Crystals of two elements: elastic constant C11, elastic constant C44, formation energy and minimum direct gap

For 12 crystals of two elements, the elastic constant C11, elastic constant C44, formation energy and minimum direct gap given here were calculated with PBE, using GPAW 26.7.0.

```
crystal           C11 (GPa)  C44 (GPa)  formation energy (eV/atom)  minimum direct gap (eV)
HfO2 (P4_2/mnm)      266.03     101.20                     −3.4411                     3.92
Si3Ge (P-4m2)        167.64      70.15                      0.0197                     0.68
Si3Ge (R3m)          167.39      53.20                      0.0200                     1.03
SiGe (P6_3mc)        155.14      43.94                      0.0432                     0.28
Si3Ge5 (P-43m)       124.15      64.06                      0.0267                     0.56
Sn3N4 (I-43d)        109.33      74.83                      0.3556                     0.24
BaSe (rock salt)      80.40      15.77                     −2.0599                     2.20
SrTe (rock salt)      75.07      14.70                     −1.7406                     2.55
Li3Bi (P6_3/mmc)      64.81      13.54                     −0.5417                     0.87
AgBr (rock salt)      54.61       7.29                     −0.3840                     2.44
RbF (rock salt)       50.10       9.90                     −2.6473                     5.55
InF3 (R-3c)           40.75      37.47                     −2.4940                     3.86
```

With 101.20 GPa, HfO2 shows the highest elastic constant C44 of the set, while AgBr, with 7.29 GPa, shows the lowest. A tendency can be seen for the elastic constant C11 to be higher in those crystals whose elastic constant C44 is higher. The tendency does not hold for Sn3N4 and Si3Ge (R3m). With an elastic constant C44 of 74.83 GPa, Sn3N4 exceeds Si3Ge (R3m) (53.20 GPa) in this respect, but its elastic constant C11 of 109.33 GPa is lower than that of Si3Ge (R3m), which is 167.39 GPa. Another case of this kind concerns InF3 and Li3Bi. The elastic constant C44 of InF3 is higher, at 37.47 GPa as opposed to 13.54 GPa, while its elastic constant C11 is lower, with 40.75 GPa for InF3 and 64.81 GPa for Li3Bi.